**Crystals of space group P3m1: formation energy and effective hole mass**

Below are 10 crystals of space group P3m1. For each one the table gives the formation energy and effective hole mass, as calculated with AM05 in SIESTA 5.4.2.

| crystal | formation energy (eV/atom) | hole mass (mₑ) |
|---|---|---|
| MgBeO2 | -2.510 | 1.270 |
| ScBN2 | -0.970 | 0.963 |
| AlBN2 | -1.148 | 0.833 |
| GaBN2 | -0.695 | 0.700 |
| ZnHgPbSe3 | -0.372 | 0.587 |
| InBN2 | -0.042 | 0.367 |
| MgZnSe2 | -0.879 | 0.354 |
| Al3As2P | -0.452 | 0.267 |
| BeCd3Te2Se2 | -0.307 | 0.229 |
| GaInN2 | -0.275 | 0.146 |

In most cases, the crystals with a larger effective hole mass show a lower formation energy. Counterexample: ZnHgPbSe3, effective hole mass 0.587 mₑ, formation energy -0.372 eV/atom, against MgZnSe2, effective hole mass 0.354 mₑ, formation energy -0.879 eV/atom. The effective hole mass is larger for ZnHgPbSe3, the formation energy higher. The largest effective hole mass in the table belongs to MgBeO2 (1.270 mₑ). The smallest effective hole mass belongs to GaInN2 (0.146 mₑ). With one element replaced by its heavier group neighbour at each step, the effective hole mass drops throughout: AlBN2 0.833 mₑ, GaBN2 0.700 mₑ, InBN2 0.367 mₑ.